The table below lists the substitution energy and gap between filled and empty levels of 9 oxygen-doped crystals that contain sulfur, which we calculate with PBEsol in the unnamed code.

<table>
<tr><th>crystal</th><th>crystal structure</th><th>defect</th><th>substitution energy (eV)</th><th>gap between filled and empty levels (eV)</th></tr>
<tr><td>Cu2ZnSnS4</td><td>I-4</td><td>O-doped, cell of 32 atoms</td><td>-0.48</td><td>0.000</td></tr>
<tr><td>In2Ag2Se3S</td><td>C2</td><td>O-doped, cell of 32 atoms</td><td>-0.52</td><td>0.000</td></tr>
<tr><td>AgSbS</td><td>Pnma</td><td>O-doped, cell of 24 atoms</td><td>-0.42</td><td>0.000</td></tr>
<tr><td>CdAg2SnSe2S2</td><td>Fmm2</td><td>O-doped, cell of 32 atoms</td><td>-0.46</td><td>0.000</td></tr>
<tr><td>KCSN</td><td>Pbcm</td><td>O-doped, cell of 32 atoms</td><td>-0.68</td><td>0.970</td></tr>
<tr><td>LiScS2</td><td>R-3m</td><td>O-doped, cell of 52 atoms</td><td>-2.00</td><td>1.435</td></tr>
<tr><td>ZnAg2SiS4</td><td>Pc</td><td>O-doped, cell of 32 atoms</td><td>-1.55</td><td>1.624</td></tr>
<tr><td>CuBS2</td><td>I-42d</td><td>O-doped, cell of 32 atoms</td><td>-1.54</td><td>1.641</td></tr>
<tr><td>BaAl2Se2S2</td><td>Cccm</td><td>O-doped, cell of 28 atoms</td><td>-2.03</td><td>3.169</td></tr>
</table>

Crystals with a larger gap between filled and empty levels mostly have a lower substitution energy. One departure is seen for O-doped CuBS2, whose gap between filled and empty levels of 1.641 eV is larger than the 1.435 eV of O-doped LiScS2, while its substitution energy of -1.54 eV is higher than the -2.00 eV of O-doped LiScS2. For the 4 crystals that contain silver, the mean substitution energy is -0.74 eV. For all others it is -1.35 eV. The defect energies assume neutral defects and atoms exchanged with the pure elements.